The reflectance at 589 nm and median optical transition energy of crystals that contain scandium

The table below holds the reflectance at 589 nm and median optical transition energy of 9 crystals that contain scandium. All values were calculated with r2SCAN (shifted to the HSE06 gap) in VASP.

\begin{tabular}{lrrr}
\hline
crystal & structure & reflectance at 589 nm (\%) & median optical transition energy (eV) \\
\hline
Sc2In2As3F3 & C2 & 36.3 & 3.518 \\
Sc2In2P3F3 & C2 & 30.6 & 4.258 \\
ScAl2Ag3O6 & C2/m & 15.2 & 6.630 \\
Sc2In2N3F3 & C2 & 15.1 & 6.965 \\
ScAgO2 & R-3m & 15.0 & 7.198 \\
ScInC3N6 & Cm & 15.5 & 7.496 \\
LuScC3N6 & Cm & 14.8 & 7.957 \\
Sc2TaNbO8 & P2 & 13.5 & 9.245 \\
LaScAl2O6 & P-3m1 & 10.0 & 10.920 \\
\hline
\end{tabular}

Where the reflectance at 589 nm is higher, the median optical transition energy is mostly lower. The tendency does not hold for ScInC3N6 and Sc2In2N3F3: the reflectance at 589 nm of ScInC3N6 is higher (15.5 % against 15.1 %), but its median optical transition energy, 7.496 eV, is higher than that of Sc2In2N3F3, 6.965 eV. Among the crystals, 3 contain fluorine. Their mean reflectance at 589 nm is 27.3 %, that of the others 14.0 %. The reflectance at 589 nm ranges from 10.0 % for LaScAl2O6 to 36.3 % for Sc2In2As3F3.